Values of formation energies for crystals of space group P6_3mc

With PBE in VASP, the formation energies were calculated for 16 crystals of space group P6_3mc, and the table collects the results. The mean atomic mass is not a result of the calculations but follows from the formula.

```json
[
  {"crystal": "La7Pt3", "formation energy (eV/atom)": -0.78, "mean atomic mass (u)": 155.8},
  {"crystal": "CuS", "formation energy (eV/atom)": -0.17, "mean atomic mass (u)": 47.8},
  {"crystal": "Dy8Ga3Co", "formation energy (eV/atom)": -0.41, "mean atomic mass (u)": 130.7},
  {"crystal": "CoAgO2", "formation energy (eV/atom)": -0.67, "mean atomic mass (u)": 49.7},
  {"crystal": "Ca3Ni3Cu5Sn4", "formation energy (eV/atom)": -0.31, "mean atomic mass (u)": 72.6},
  {"crystal": "NiCu4Sn", "formation energy (eV/atom)": 0.08, "mean atomic mass (u)": 71.9},
  {"crystal": "GePb2C", "formation energy (eV/atom)": 1.01, "mean atomic mass (u)": 124.8},
  {"crystal": "Na6CrP4", "formation energy (eV/atom)": -0.36, "mean atomic mass (u)": 28.5},
  {"crystal": "Ca3Al4Ni8", "formation energy (eV/atom)": -0.41, "mean atomic mass (u)": 46.5},
  {"crystal": "Sr3Ni8Sn4", "formation energy (eV/atom)": -0.31, "mean atomic mass (u)": 80.5},
  {"crystal": "AgPbN", "formation energy (eV/atom)": 0.75, "mean atomic mass (u)": 109.7},
  {"crystal": "Al3GaP4", "formation energy (eV/atom)": -0.57, "mean atomic mass (u)": 34.3},
  {"crystal": "MgZn4Cr", "formation energy (eV/atom)": 0.00, "mean atomic mass (u)": 56.3},
  {"crystal": "Tm8In3Co", "formation energy (eV/atom)": -0.36, "mean atomic mass (u)": 146.2},
  {"crystal": "TiCuSn", "formation energy (eV/atom)": -0.22, "mean atomic mass (u)": 76.7},
  {"crystal": "NbMoCN", "formation energy (eV/atom)": -0.54, "mean atomic mass (u)": 53.7}
]
```

No evident pattern links the mean atomic mass to the formation energy among these crystals. In the table, the highest formation energy belongs to GePb2C (1.01 eV/atom) and the lowest formation energy to La7Pt3 (-0.78 eV/atom).